For 11 crystals that contain iron, the degree of spin polarisation near the Fermi level and maximum atomic spin moment listed here come from calculations with r2SCAN, carried out in GPAW 26.7.0. Before these calculations, the crystal structures had been relaxed with a different method, PBE. The mean atomic mass does not come from the calculations at all but simply from the composition in the formula.

| crystal | degree of spin polarisation (%) | max. spin moment of an atom (μB) | mean atomic mass (u) |
|---|---|---|---|
| LiScFe2O4 (P4/mmm) | 57.44 | 3.164 | 28 |
| RbScFeN2 (P-4m2) | 1.65 | 3.268 | 43 |
| AlFeAsN (P3m1) | 54.71 | 3.641 | 43 |
| Fe3Ni (Cu3Au type) | 74.12 | 2.903 | 57 |
| Fe2Ni (cubic Laves) | 27.20 | 2.668 | 57 |
| Fe3RhN (Pm-3m) | 76.90 | 2.915 | 57 |
| Fe2CoNi (P4/mmm) | 71.37 | 3.081 | 57 |
| FeCo7 (Pmm2) | 71.34 | 2.832 | 59 |
| Ga2Fe3Mo3C2 (P-4m2) | 26.47 | 2.385 | 62 |
| CaFeCoBi2 (I-4m2) | 48.13 | 2.946 | 115 |
| FePb (P2_13) | 52.79 | 2.952 | 132 |

At one end of the range stands Fe3RhN, whose degree of spin polarisation near the Fermi level of 76.90 % is the highest here. At the other end is RbScFeN2, with 1.65 %. No consistent relation between the mean atomic mass and the degree of spin polarisation near the Fermi level emerges from these values.